### Work function and density of states near the Fermi level for films that contain tantalum

This table holds calculated work function and density of states near the Fermi level for 10 films that contain tantalum. The method is LDA, and the program is VASP 6.6.1.

\begin{tabular}{lrrrr}
\hline
crystal & crystal structure & film & work function (eV) & DOS within 0.2 eV of the Fermi level (states/eV per atom) \\
\hline
Ta2Nb2BC(10-10) & P-3m1 & 8.1 Å & 3.670 & 0.804 \\
HfTiTaN3(11-20) & P3m1 & 6.1 Å & 3.688 & 0.553 \\
TaW3Si3Ge2(100) & – & 12 Å, Ta at the surface & 3.849 & 0.382 \\
Ti2Ta5W7(100) & – & 11 Å, Ti at the surface & 4.042 & 1.090 \\
Ti2TaSi2Ge(010) & – & 8 Å, Ta at the surface & 4.094 & 0.734 \\
TaW(100) & – & 11 Å, Ta at the surface & 4.316 & 1.074 \\
Ta5W7Mo2(100) & – & 11 Å, Mo at the surface & 4.378 & 1.230 \\
TaNbC2(11-20) & P-6m2 & 7.3 Å & 4.389 & 0.516 \\
Ta2NbAl9(100) & C2/m & 13.6 Å & 4.532 & 0.418 \\
Ta2AsP(010) & Imm2 & 10.1 Å & 4.910 & 0.479 \\
\hline
\end{tabular}

Density of states near the Fermi level ranges from 0.382 states/eV per atom for TaW3Si3Ge2(100) to 1.230 states/eV per atom for Ta5W7Mo2(100). In this table, work function and density of states near the Fermi level show no clear relation. The 4 crystals that contain tungsten have a mean density of states near the Fermi level of 0.944 states/eV per atom. The others average 0.584 states/eV per atom.